The table lists the elastic constant C13, volume per atom and elastic constant C33 of 20 crystals that contain magnesium, calculated with MACE-MPA-0 in MACE.

| crystal | structure | C13 (GPa) | volume per atom (Å³) | C33 (GPa) |
|---|---|---|---|---|
| MgHgTe2 | P6_3mc | 21 | 35.8 | 57 |
| Mg8Hg4Te7Se4S | P3m1 | 22 | 32.4 | 59 |
| MgCdSe2 | I-42d | 36 | 28.6 | 54 |
| Mg6TeSe4S | P3m1 | 32 | 27.6 | 69 |
| MgSe | wurtzite | 33 | 27.1 | 74 |
| Mg2Zn2CdS5 | R3m | 37 | 22.6 | 107 |
| KYMgN2 | P-4m2 | 12 | 21.1 | 61 |
| Mg3GaAu3Sb | R3m | 30 | 20.9 | 66 |
| Mg2CdP2 | P-4m2 | 38 | 20.0 | 122 |
| Mg2Pd | P6_222 | 39 | 19.3 | 121 |
| Li4MgP2 | R-3m | 10 | 19.3 | 96 |
| Ca2MgZn2O5 | R3m | 58 | 14.7 | 170 |
| MgZnHgO3 | P3m1 | 64 | 14.1 | 193 |
| MgZn3Cd2O6 | P3m1 | 83 | 13.8 | 174 |
| Mg2Zn2HgO5 | R3m | 70 | 13.3 | 200 |
| Mg2GeO4 | I-42d | 77 | 12.6 | 135 |
| Mg3GaInO6 | R3m | 88 | 12.2 | 213 |
| MgCu4O5 | R3m | 98 | 11.8 | 172 |
| Mg2TiSnO6 | R3 | 83 | 11.2 | 239 |
| MgRuO3 | R3c | 134 | 10.6 | 221 |

Of all entries, MgRuO3 gave the highest elastic constant C13 (134 GPa) and Li4MgP2 the lowest (10 GPa). The elastic constant C13 mostly rose with the elastic constant C33 across the table. Against this, Li4MgP2 had a higher elastic constant C33 than MgCdSe2 (96 GPa and 54 GPa), while its elastic constant C13 was lower (10 GPa and 36 GPa). The 9 crystals that contain oxygen had a mean elastic constant C13 of 84 GPa. The others had a mean of 28 GPa.